**Computed maximum atomic spin moments across crystals that contain lanthanum**

Calculations with PBE in VASP gave the maximum atomic spin moments shown here. The set covers 12 crystals that contain lanthanum. Geometry relaxation was done separately, using PBEsol. Mean atomic mass comes from the formula, not from the calculations.

| crystal | mean atomic mass (u) | max. spin moment of an atom (μB) |
|---|---|---|
| LaYCo4Au4As4 (Pm) | 110.8 | 0.538 |
| LaCeCu2Sn2 (P-6m2) | 107.3 | 0.657 |
| La2VCuS6 (Fm-3m) | 58.5 | 0.723 |
| La2TiNiO6 (Fm-3m) | 48.0 | 1.518 |
| LaMnSi (P4/nmm) | 74.0 | 1.831 |
| La2MnFeSi2 (P-4m2) | 74.1 | 1.832 |
| La2ScFeO6 (R-3) | 47.5 | 1.969 |
| LaFePdGe2 (F222) | 89.3 | 2.163 |
| LaMn4Al8 (I4/mmm) | 44.2 | 2.225 |
| LaMn4Ga8 (I4/mmm) | 70.5 | 2.335 |
| LaMn4In8 (I4/mmm) | 98.2 | 2.828 |
| LaCrAsS (P4/nmm) | 74.5 | 3.050 |

Sorting by maximum atomic spin moment does not sort the mean atomic mass in any clear way. Top of the range in maximum atomic spin moment: LaCrAsS, 3.050 μB. Bottom: LaYCo4Au4As4, 0.538 μB. One element changes down a group: LaMn4Al8 2.225 μB, LaMn4Ga8 2.335 μB, LaMn4In8 2.828 μB. The maximum atomic spin moment rises at each step.